Band gap and density of crystals of space group C2/m

The band gap and density were calculated for 10 crystals of space group C2/m. The method is vdW-DF-cx. The program is SIESTA. Note on the mean atomic mass: it is taken from the formula. It was not calculated.

| crystal | band gap (eV) | density (g/cm³) | mean atomic mass (u) |
|---|---|---|---|
| Hg2Pb3Te5 | 0.00 | 8.8 | 166.1 |
| LiNbO3 | 3.36 | 4.1 | 29.6 |
| As2Se3 | 0.51 | 5.5 | 77.4 |
| GaIn2Sb2As | 0.00 | 6.8 | 103.0 |
| Hg2Pb3Se5 | 0.29 | 8.8 | 141.8 |
| TiTa4WC6 | 0.00 | 13.2 | 85.6 |
| Ge6Te3Se2S | 0.30 | 5.7 | 84.0 |
| Zr2Hf5N7 | 0.00 | 11.9 | 83.8 |
| Hg2Pb3S5 | 0.45 | 8.2 | 118.3 |
| Al3Cu3Ir2 | 0.00 | 10.4 | 82.0 |

Crystals with a larger band gap mostly have a lower density. The tendency does not hold for Hg2Pb3Se5 and GaIn2Sb2As. The band gap of Hg2Pb3Se5 is larger (0.29 eV, against 0.00 eV for GaIn2Sb2As). Its density is higher (8.8 g/cm³, against 6.8 g/cm³). Consider Hg2Pb3S5 0.45 eV, Hg2Pb3Se5 0.29 eV, Hg2Pb3Te5 0.00 eV. One element goes down a group from each crystal to the next. The band gap falls every time.